For 8 crystals of space group C2/m, the band gap and effective hole mass were computed with PBE, using GPAW 26.7.0. The results are given in the table.

```
crystal,band gap (eV),hole mass (mₑ)
Cd2P2O7,2.9,1.610
Mg3Zn2Be3S8,1.1,0.801
GePbI4,1.1,0.709
Sr2NbInN4,0.5,0.481
LaLuTl2S4,1.7,0.405
Mg3Sn2PbSe6,0.6,0.234
Pb6Te5O,0.6,0.188
Sn3Pb4Te7,0.4,0.085
```

The effective hole mass is largest for Cd2P2O7 (1.610 mₑ) and smallest for Sn3Pb4Te7 (0.085 mₑ). The effective hole mass and the band gap tend to go together in this table: a larger effective hole mass usually comes with a larger band gap.

The trend does not hold for Mg3Zn2Be3S8 and LaLuTl2S4. The effective hole mass is 0.801 mₑ for Mg3Zn2Be3S8 and 0.405 mₑ for LaLuTl2S4, while the band gap is 1.1 eV and 1.7 eV respectively, so the band gap of Mg3Zn2Be3S8 is smaller. If we separate out the 4 crystals that contain lead, their mean effective hole mass comes to 0.304 mₑ, against 0.824 mₑ for the rest.